# Crystals of space group P1 that contain oxygen: band gap, lattice parameter a and lattice parameter b

Below are band gap, lattice parameter a and lattice parameter b for 9 crystals of space group P1 that contain oxygen, as obtained from calculations with PBEsol in SIESTA 5.4.2.

| crystal | band gap (eV) | a (Å) | b (Å) |
|---|---|---|---|
| LuScSiGeO7 | 4.41 | 4.80 | 5.438 |
| Si3GeN4O2 | 4.26 | 4.91 | 5.290 |
| Al5Ga3C2O8 | 3.43 | 5.24 | 5.241 |
| AlGa7C2O8 | 2.84 | 5.31 | 5.317 |
| Y2TaNbO8 | 2.60 | 5.15 | 5.184 |
| Mg3ZnCd2O6 | 1.28 | 5.83 | 5.838 |
| MgZnSn6O8 | 0.89 | 5.95 | 6.004 |
| MgZn3Cd2O6 | 0.53 | 5.78 | 5.799 |
| HfW3O8 | 0.00 | 4.73 | 4.937 |

Crystals with a larger lattice parameter b tend to have a larger lattice parameter a as well. Compared with Al5Ga3C2O8, LuScSiGeO7 has a larger lattice parameter b (5.438 Å against 5.241 Å) but a smaller lattice parameter a (4.80 Å against 5.24 Å), contrary to the tendency. Known tendency of PBEsol: band gaps below the measured ones.